We calculated the maximum zone-centre phonon frequency without LO shift and density for 15 crystals of three elements with PET-OMAD-S in UPET. The results are given in the table. The mean atomic mass needed no calculation of the kind described above, since it followed from the formula alone.

| crystal | structure | max. phonon at Γ, no LO shift (cm⁻¹) | density (g/cm³) | mean atomic mass (u) |
|---|---|---|---|---|
| CsScSe2 | R-3m | 268.8 | 4.974 | 84 |
| CuSiP2 | I-42d | 462.6 | 3.652 | 38 |
| Cd5Te4Se | I4/mmm | 145.1 | 7.318 | 115 |
| TaV4Si3 | I4/mcm | 488.6 | 7.239 | 59 |
| InCuSn2 | P-6m2 | 174.0 | 7.630 | 104 |
| Ti3Al4Pt | Pm | 373.9 | 6.065 | 56 |
| ScBiH6 | Fm-3m | 1593.4 | 3.227 | 32 |
| Ga3Cu3Sn2 | P4mm | 156.1 | 7.780 | 80 |
| ScGaGe | P6_3/mmc | 246.3 | 5.931 | 62 |
| Ta2Nb3C5 | Amm2 | 555.5 | 10.277 | 70 |
| ZrMoO4 | P2_1 | 689.7 | 6.428 | 42 |
| TiWO4 | Cmmm | 697.1 | 7.623 | 49 |
| CuIrMo2 | Pmm2 | 243.7 | 13.278 | 112 |
| Ta2Nb4C3 | P-3m1 | 642.9 | 10.326 | 86 |
| Ta2MoSi6 | C222 | 410.9 | 8.277 | 70 |

On the whole, the mean atomic mass was lower where the maximum zone-centre phonon frequency without LO shift was higher. One exception was Ta2Nb4C3. Its maximum zone-centre phonon frequency without LO shift of 642.9 cm⁻¹ was higher than the 373.9 cm⁻¹ of Ti3Al4Pt, but its mean atomic mass of 86 u was higher than the 56 u of Ti3Al4Pt.

Although their maximum zone-centre phonon frequencies without LO shift were close (246.3 cm⁻¹ for ScGaGe, 243.7 cm⁻¹ for CuIrMo2), the mean atomic masses differed clearly: 62 u against 112 u. Of all entries, ScBiH6 had the highest maximum zone-centre phonon frequency without LO shift (1593.4 cm⁻¹) and Cd5Te4Se the lowest maximum zone-centre phonon frequency without LO shift (145.1 cm⁻¹).